The table below lists the maximum atomic spin moment and maximum gap near the Fermi level of 9 point defects in crystals that contain oxygen, as calculated with vdW-DF-C09 in SIESTA. The crystal structures used here had previously been relaxed with PBE.

| crystal | crystal structure | defect | max. spin moment of an atom (μB) | max. gap near the Fermi level (eV) |
|---|---|---|---|---|
| Ni2SiO4 | spinel | Bi-doped, cell of 28 atoms | 1.6 | 0.564 |
| LiVNiO4 | Cmcm | Cd-doped, cell of 28 atoms | 1.4 | 0.649 |
| GaInO3 | P6_3/mmc | Cd-doped, cell of 30 atoms | 0.1 | 1.014 |
| Zr2HfSiO8 | Cmmm | Nb-doped, cell of 48 atoms | 0.7 | 1.506 |
| Li2ZrWO6 | R3 | 16.7% N | 0.7 | 1.822 |
| MgZnO2 | Cm | Mg vacancy (site 2 of 3), cell of 35 atoms | 0.3 | 1.921 |
| ScBO3 | R-3c | Ge-doped, cell of 40 atoms | 0.4 | 2.390 |
| Li2TaNbO6 | R3 | Li vacancy (site 2 of 2), cell of 39 atoms | 0.1 | 3.137 |
| Si2GeO6 | C2 | B-doped, cell of 36 atoms | 0.2 | 4.057 |

An inverse relation between maximum gap near the Fermi level and maximum atomic spin moment is observed: a larger maximum gap near the Fermi level mostly goes with a smaller maximum atomic spin moment. This does not hold for Ge-doped ScBO3 compared with Cd-doped GaInO3. With a larger maximum gap near the Fermi level, 2.390 eV versus 1.014 eV, Ge-doped ScBO3 nonetheless has a larger maximum atomic spin moment, 0.4 μB versus 0.1 μB. Of the crystals listed, B-doped Si2GeO6 has the largest maximum gap near the Fermi level, 4.057 eV, and Bi-doped Ni2SiO4 has the smallest maximum gap near the Fermi level, 0.564 eV.